## Calculated formation energy, mean nearest-neighbour distance and density of crystals that contain sulfur

We calculated the formation energy, mean nearest-neighbour distance and density of 19 crystals that contain sulfur. The calculations used PBE and were run in Quantum ESPRESSO 7.5. The calculations do not give the mean atomic mass. It is derived from the formula of each crystal.

\begin{tabular}{lrrrr}
\hline
crystal & formation energy (eV/atom) & mean atomic mass (u) & mean nearest-neighbour distance (Å) & density (g/cm³) \\
\hline
Sc2BeP2S (P-6m2) & -0.945 & 32 & 2.31 & 2.502 \\
Al2CS (R3m) & -0.479 & 25 & 2.04 & 2.589 \\
Al6Cd4SO12 (I-43m) & -2.307 & 36 & 1.89 & 3.874 \\
Ag2H2SO (Pm) & -0.250 & 44 & 1.56 & 4.731 \\
Zn5TeSe2S2 (R3m) & -0.656 & 68 & 2.42 & 4.831 \\
Zn6TeSe4S (P3m1) & -0.651 & 72 & 2.47 & 5.025 \\
MgZnPbS3 (Imm2) & -0.742 & 66 & 2.58 & 5.224 \\
BaHfS3 (P6\_3/mmc) & -1.815 & 82 & 2.73 & 5.328 \\
Sn4Te2SeS (Pmm2) & -0.336 & 105 & 2.99 & 5.843 \\
Hf4SeS7 (R3m) & -1.541 & 85 & 2.57 & 5.923 \\
Cd3Hg3Se2S4 (P3m1) & -0.385 & 102 & 2.60 & 6.102 \\
HfPbS3 (Pnma) & -1.166 & 96 & 2.58 & 6.402 \\
LuS (zinc blende) & -1.491 & 104 & 2.57 & 6.560 \\
Hg4PbS5 (Imm2) & -0.171 & 117 & 2.62 & 6.782 \\
Cd2Hg6Te6SeS (Pm) & -0.224 & 144 & 2.76 & 6.899 \\
SnPb3Te3S (P4/mmm) & -0.358 & 144 & 3.10 & 7.250 \\
PbS (rock salt) & -0.556 & 120 & 3.00 & 7.347 \\
HfAgS2 (R3m) & -0.917 & 88 & 2.63 & 7.484 \\
Au4SO (P-43m) & -0.021 & 139 & 2.13 & 10.869 \\
\hline
\end{tabular}

The mean nearest-neighbour distance is largest for SnPb3Te3S (3.10 Å) and smallest for Ag2H2SO (1.56 Å). As a tendency, the mean nearest-neighbour distance is larger in crystals whose mean atomic mass is higher. Au4SO and BaHfS3 go against this. Au4SO has a higher mean atomic mass (139 u against 82 u), yet its mean nearest-neighbour distance is smaller (2.13 Å against 2.73 Å).

With PBE, volumes tend to be slightly too large. This makes the densities slightly too low.